Listed below are the change in volume per atom and distance to the site's neighbours of 12 point defects in crystals that contain cadmium. All values were obtained from calculations with PET-OMat-S+D3(BJ) in UPET.

```
crystal	crystal structure	defect	change in volume (%)	mean distance to neighbours (Å)
CdTe	zinc blende	Pt-doped, cell of 32 atoms	-1.705	2.6167
Cd4Te3Se	P3m1	8.33% Sb	-0.117	2.7282
ZnCdHgS3	C2	Ga-doped, cell of 24 atoms	-0.017	2.3462
CdCuAgSiTe4	I-4	V-doped, cell of 40 atoms	-0.009	2.5510
Zn5CdS6	P3m1	Ga-doped, cell of 36 atoms	0.361	2.3337
Zn4Cd4Te7Se	Pm	12.5% Al	0.542	2.6558
Mg2ZnCdO4	P4mm	Cu-doped, cell of 32 atoms	0.811	2.1675
ZnCd3S4	P3m1	25% P, −2.4% biaxial strain in the (0001) plane	1.380	2.4816
CdHgS2	P3m1	5.56% Br	1.631	2.8876
Cd2TeSe	Cm	16.7% Sb	1.675	2.7431
Cd2HgSeS2	P3m1	Bi-doped, cell of 24 atoms	2.178	2.8252
BeCdTeSe	P3m1	25% Sb	2.201	2.3608
```

CdHgS2 with 5.56% Br is found to have the largest distance to the site's neighbours in the table (2.8876 Å), while Cu-doped Mg2ZnCdO4 has the smallest (2.1675 Å). In this set of crystals, the distance to the site's neighbours shows no clear dependence on the change in volume per atom. The mean distance to the site's neighbours is 2.3970 Å among the 5 crystals that contain zinc and 2.6732 Å among those that do not.